Using PET-OMat-S in UPET 0.3.1, we calculated the maximum zone-centre phonon frequency without LO shift, Poisson's ratio and Debye temperature of 9 crystals of space group Fm-3m that contain copper, which the table below summarizes. The mean atomic mass follows from the formula alone and does not depend on the calculations.

| crystal | max. phonon at Γ, no LO shift (cm⁻¹) | Poisson's ratio | elastic Debye temperature (K) | mean atomic mass (u) |
|---|---|---|---|---|
| Ni6Cu2C | 656.2 | 0.3368 | 442 | 55 |
| RbKCu2F6 | 367.2 | 0.3056 | 373 | 37 |
| NiCu7 | 260.0 | 0.3373 | 367 | 63 |
| Cu7Rh | 265.2 | 0.3466 | 346 | 68 |
| GaCu7 | 240.9 | 0.3484 | 330 | 64 |
| Cu7Au | 246.3 | 0.3625 | 291 | 80 |
| InCu6Sn | 212.2 | 0.3639 | 260 | 77 |
| Cs2CuPbBr6 | 153.1 | 0.3626 | 126 | 102 |
| K2CuPbBr6 | 164.7 | 0.3953 | 123 | 83 |

- The maximum zone-centre phonon frequency without LO shift mostly increases together with the Debye temperature.
- Compared with Cu7Rh, NiCu7 has a higher Debye temperature (367 K against 346 K) but a lower maximum zone-centre phonon frequency without LO shift (260.0 cm⁻¹ against 265.2 cm⁻¹), contrary to the trend.
- Ni6Cu2C has the highest maximum zone-centre phonon frequency without LO shift in the table, and Cs2CuPbBr6 has the lowest maximum zone-centre phonon frequency without LO shift.

These calculations do not establish that every listed crystal can be made. Some are known only on paper.